Calculated elastic constant C11, mean nearest-neighbour distance and maximum zone-centre phonon frequency without LO shift for crystals that contain tin

Using vdW-DF-cx in SIESTA, the elastic constant C11, mean nearest-neighbour distance and maximum zone-centre phonon frequency without LO shift were calculated for 8 crystals that contain tin, and the results are tabulated below.

```
crystal,C11 (GPa),mean nearest-neighbour distance (Å),"max. phonon at Γ, no LO shift (cm⁻¹)"
HfSnC2 (P-4m2),235.79,2.18,654.28
Li2SnPb (P4/mmm),57.04,3.03,304.73
Mg2Sn (antifluorite),78.07,2.95,231.45
GeSn (zinc blende),80.55,2.68,232.80
LiMgPdSn (F-43m),98.81,2.81,353.69
LiMgAuSn (F-43m),71.75,2.89,310.10
KLaSn2O6 (P4/mmm),286.02,2.21,725.83
ZnSnO2 (P4mm),84.14,2.08,516.37
```

The elastic constant C11 and the maximum zone-centre phonon frequency without LO shift broadly move together: crystals with a higher elastic constant C11 generally have a higher maximum zone-centre phonon frequency without LO shift. For Mg2Sn and Li2SnPb the order is different: Mg2Sn has the higher elastic constant C11 (78.07 GPa versus 57.04 GPa), while its maximum zone-centre phonon frequency without LO shift (231.45 cm⁻¹) is lower than that of Li2SnPb (304.73 cm⁻¹). Another exception is GeSn. Although it has a higher elastic constant C11 than LiMgAuSn (80.55 GPa compared with 71.75 GPa), its maximum zone-centre phonon frequency without LO shift of 232.80 cm⁻¹ is lower than the 310.10 cm⁻¹ found for LiMgAuSn.